## Values of minimum direct gap, static permittivity and Young's modulus for crystals that contain aluminium

The following 16 crystals that contain aluminium are shown with minimum direct gap, static permittivity and Young's modulus. The calculations used PBEsol and were run in VASP.

```
crystal	minimum direct gap (eV)	static relative permittivity	Young's modulus (GPa)
CsAlO2 (Fd-3m)	4.379	14.66	122
Al3PN2 (Cmc2_1)	2.483	12.35	202
NbAlO4 (Pbcn)	2.836	65.20	303
Al6P5N (P31m)	1.560	11.39	127
YAlInN3 (P3m1)	1.906	39.31	243
Al4GaAs5 (Imm2)	1.381	12.27	101
MgZrAlIr (F-43m)	1.439	37.23	170
MgAlSe2I (P2/m)	1.357	15.79	44
AlIn3O6 (R3)	1.826	12.92	202
Mg2AlCuSe4 (I-42m)	1.380	8.51	53
Na2AlGaO4 (C2/m)	4.029	9.52	214
AlGaCu2O4 (Pnnm)	1.502	9.94	188
Ca2AlSbO6 (Fm-3m)	2.685	162.44	268
Zn2AlPN4 (I-4)	3.473	9.65	278
LiAlC (half-Heusler)	3.355	12.62	309
Al4GaInP6 (C222)	1.484	11.40	112
```

At 309 GPa, the Young's modulus of LiAlC is the highest here. The Young's modulus of MgAlSe2I, 44 GPa, is the lowest. Where the minimum direct gap is larger, the Young's modulus is mostly higher as well. Compare CsAlO2 and YAlInN3. The minimum direct gap is larger for CsAlO2 (4.379 eV) than for YAlInN3 (1.906 eV). The Young's modulus is lower for CsAlO2 (122 GPa) than for YAlInN3 (243 GPa). Of these crystals, 3 contain magnesium. Their mean Young's modulus is 89 GPa, against 205 GPa for the others.